**Crystals of two elements: calculated formation energy and effective electron mass**

For 15 crystals of two elements, we calculated the formation energy and effective electron mass with PBE, using GPAW, and collect the results in the following table. Unlike the other columns, the mean atomic mass does not come from the calculations but simply from the formula.

```
crystal    structure  mean atomic mass (u)  formation energy (eV/atom)  electron mass (mₑ)
SiO2              Cc                 20.03                       -2.69                0.56
LiCl       rock salt                 21.20                       -1.85                0.47
In2O3           Pbcn                 55.53                       -1.52                0.13
ZnO      zinc blende                 40.69                       -1.41                0.12
SnO2          P6_222                 50.24                       -1.26                0.36
Cs2Se       P6_3/mmc                114.93                       -1.01                0.26
CO2            I-4m2                 14.67                       -0.90                1.37
Al2Se3            Cc                 58.18                       -0.84                0.21
Cs2S3         Cmc2_1                 72.40                       -0.84                0.71
Li2S3         Cmc2_1                 22.01                       -0.71                0.61
PbS        rock salt                119.63                       -0.55                0.15
InS             Pnnm                 73.44                       -0.53                0.42
CdTe     zinc blende                120.00                       -0.46                0.05
GeTe       rock salt                100.11                       -0.08                0.05
CaC2          I4/mmm                 21.37                       -0.07                0.46
```

In most cases, a higher mean atomic mass goes together with a smaller effective electron mass. The trend does not hold for InS and ZnO. Although InS has the higher mean atomic mass of the two (73.44 u against 40.69 u), its effective electron mass is larger than that of ZnO (0.42 mₑ against 0.12 mₑ).